## Results for single layers: band gap and electron affinity

For 6 single layers, the band gap and electron affinity were calculated with LDA, using VASP. The results are given in the table below. Structural relaxation was done in advance with rev-vdW-DF2, and these calculations start from the relaxed structures.

| crystal | band gap (eV) | electron affinity (eV) |
|---|---|---|
| TlI | 2.582 | 2.90 |
| MoSiH4N2 | 1.649 | 4.77 |
| Ge2NCl | 0.947 | 4.80 |
| Sc2Ge2Se5 | 0.869 | 5.19 |
| TlAuI4 | 0.680 | 5.47 |
| Sn2AsBr | 0.575 | 4.83 |

The band gap and the electron affinity mostly move in opposite directions. A crystal with a larger band gap usually has a smaller electron affinity. Comparing Sc2Ge2Se5 with Sn2AsBr shows an exception. The band gap of Sc2Ge2Se5 is larger (0.869 eV against 0.575 eV), while its electron affinity is larger (5.19 eV against 4.83 eV). The largest electron affinity in the table belongs to TlAuI4 (5.47 eV), and the smallest belongs to TlI (2.90 eV).